## Calculated band gap, ionisation energy and electron affinity of films that contain silver

Listed below are the band gap, ionisation energy and electron affinity of 10 films that contain silver, each of them calculated at the HSE06 level with VASP 6.6.1. The calculations start from crystal structures that had already been relaxed with PBEsol.

| crystal | crystal structure | film | band gap (eV) | ionisation energy (eV) | electron affinity (eV) |
|---|---|---|---|---|---|
| GaAgTe2(110) | I-42d | 8.9 Å | 1.99 | 5.67 | 3.7 |
| ThZrAg2P2O2(100) | – | 8 Å, Zr at the surface | 0.67 | 4.15 | 3.5 |
| Li2AgCl3(010) | Immm | 7.9 Å | 4.61 | 6.77 | 2.2 |
| AlAgSeS(010) | Cc | 12.2 Å | 2.75 | 6.47 | 3.7 |
| LiAgCl2(11-20) | R3m | 6.0 Å | 4.36 | 7.44 | 3.1 |
| AgBiS2(11-20) | R-3m | 6.2 Å | 1.29 | 5.55 | 4.3 |
| Ag2O(111) | Pn-3m | 10.9 Å | 1.50 | 5.73 | 4.2 |
| Ag2Te(001) | P2_1/c | 15.2 Å | 0.33 | 4.51 | 4.2 |
| GaAgSe2(110) | I-42d | 8.4 Å | 2.38 | 6.31 | 3.9 |
| ScAgS2(11-20) | R3m | 3.7 Å | 3.06 | 6.43 | 3.4 |

In most cases, a crystal whose band gap is larger than that of another also has the higher ionisation energy of the two, though some pairs depart from this pattern. GaAgTe2(110) runs against this tendency: its band gap of 1.99 eV is larger than that of Ag2O(111) (1.50 eV), yet its ionisation energy, 5.67 eV, is lower than the 5.73 eV found for Ag2O(111). Within this set, Li2AgCl3(010) has the largest band gap, at 4.61 eV, whereas Ag2Te(001) has the smallest band gap, at 0.33 eV.